Here we look at 10 crystals of space group Imm2. The table shows their band gaps. We calculated these values with WC, using GPAW 26.7.0. Before these calculations, the structures were relaxed. The method used for that step was PBEsol. The mean atomic mass is not a calculated result. It follows directly from the chemical formula.

```
crystal       band gap (eV)  mean atomic mass (u)
Sn2Pb3Te3Se2          0.000                   140
GaIn2Sb3              0.000                   111
In3SbAsP              0.000                    95
Zn2CrGe2              0.000                    66
GaIn2As3              0.000                    87
Si5Ge                 0.458                    36
GaIn2P3               0.793                    65
Si2SnPbO8             1.036                    43
NaNO2                 2.425                    17
NaLaZr2O6             3.787                    44
```

Let us compare averages. The 3 crystals that contain oxygen have a mean band gap of 2.416 eV. The rest have a mean band gap of 0.179 eV. There is a tendency in the table. Crystals with a higher mean atomic mass generally show a smaller band gap. It holds for most crystals, but not necessarily for all. Be careful with this trend. For NaLaZr2O6, the mean atomic mass is 44 u and the band gap is 3.787 eV. For Si5Ge, the mean atomic mass is 36 u and the band gap is 0.458 eV. Here the higher mean atomic mass comes with a band gap that is larger.

Not every crystal here has been made. Some exist only on paper, and calculations of this kind cannot tell us which ones can be.